## Values of density of states near the Fermi level and formation energy across crystals of space group Amm2

What follows are 8 crystals of space group Amm2 with their density of states near the Fermi level and formation energy. Every value comes from our own PBE calculations in VASP.

```
crystal      DOS within 0.2 eV of the Fermi level (states/eV per atom)  formation energy (eV/atom)
HfTiSi4                                                          0.238                     -0.5567
Zn3AlPt3Pb                                                       0.287                     -0.2934
Zn3AlPt3Sn                                                       0.305                     -0.3964
Zn3AlPt3Ge                                                       0.363                     -0.3930
NbW2Mo3                                                          0.484                     -0.0459
PtIr3Si2Ge2                                                      0.507                     -0.3220
TiMoSi4                                                          0.590                     -0.3290
Hf3CoPd2Ge3                                                      0.593                     -0.7268
```

No crystal in the table has a density of states near the Fermi level above that of Hf3CoPd2Ge3 (0.593 states/eV per atom) or below that of HfTiSi4 (0.238 states/eV per atom). Knowing the formation energy of a crystal here does not tell you much about its density of states near the Fermi level. The mean density of states near the Fermi level is 0.318 states/eV per atom among the 3 crystals that contain zinc and 0.482 states/eV per atom among the rest. Look at Zn3AlPt3Ge 0.363 states/eV per atom, Zn3AlPt3Sn 0.305 states/eV per atom, Zn3AlPt3Pb 0.287 states/eV per atom. One element is swapped for the next one down its group each time, and the density of states near the Fermi level decreases at every step. Not every crystal listed here need exist outside the calculation. Calculations of this kind do not show whether they can all be made, and some exist only on paper.